### Crystals of three elements: band gaps

This table holds calculated band gaps of 8 crystals of three elements. Method: LDA, program: ABINIT 10.8.3. Before these calculations, each structure was relaxed with PBEsol. Unlike the other columns, mean atomic mass needs no calculation beyond the formula.

```json
[
  {"crystal": "NaNO2", "structure": "Imm2", "band gap (eV)": 2.284, "mean atomic mass (u)": 17},
  {"crystal": "TiVN2", "structure": "P-3m1", "band gap (eV)": 0.000, "mean atomic mass (u)": 32},
  {"crystal": "ZrTiN2", "structure": "P4/mmm", "band gap (eV)": 0.000, "mean atomic mass (u)": 42},
  {"crystal": "KTaO3", "structure": "cubic perovskite", "band gap (eV)": 2.085, "mean atomic mass (u)": 54},
  {"crystal": "Al2CoAg", "structure": "P4/mmm", "band gap (eV)": 0.000, "mean atomic mass (u)": 55},
  {"crystal": "VFeBi", "structure": "half-Heusler", "band gap (eV)": 0.289, "mean atomic mass (u)": 105},
  {"crystal": "ZnNiPt2", "structure": "P4/mmm", "band gap (eV)": 0.000, "mean atomic mass (u)": 129},
  {"crystal": "Hg2IBr", "structure": "I4mm", "band gap (eV)": 1.310, "mean atomic mass (u)": 152}
]
```

No clear trend links the mean atomic mass to the band gap in these crystals.